Let us work through a set of 7 crystals of three elements. Their density, effective electron mass and band gap were calculated with VASP at the PBE level and are listed below.

| crystal | density (g/cm³) | electron mass (mₑ) | band gap (eV) |
|---|---|---|---|
| YGa4N5 (R-3m) | 6.749 | 0.23 | 0.61 |
| NbVO5 (Pmc2_1) | 3.300 | 1.18 | 1.47 |
| Li2AgF3 (C2/m) | 4.436 | 0.70 | 2.11 |
| WSnO5 (Pc) | 6.409 | 0.52 | 0.77 |
| K5AgSe3 (P-62m) | 2.635 | 0.27 | 1.03 |
| AlGa4As5 (R3m) | 4.762 | 0.02 | 0.36 |
| Si2PbN4 (Pm) | 6.014 | 0.37 | 0.80 |

Of all the crystals listed, NbVO5 has the largest effective electron mass, 1.18 mₑ, while AlGa4As5 has the smallest, 0.02 mₑ. As a rule, band gap and effective electron mass move together in this table. A larger band gap tends to come with a larger effective electron mass, though not in every case. A departure from this is found for K5AgSe3 and WSnO5. Although the band gap of K5AgSe3 is larger (1.03 eV versus 0.77 eV), its effective electron mass is smaller (0.27 mₑ versus 0.52 mₑ).

Keep in mind that PBE tends to give band gaps that are smaller than measured values. The volumes here come from PBE, which usually gives them slightly too large, so the densities are slightly too low.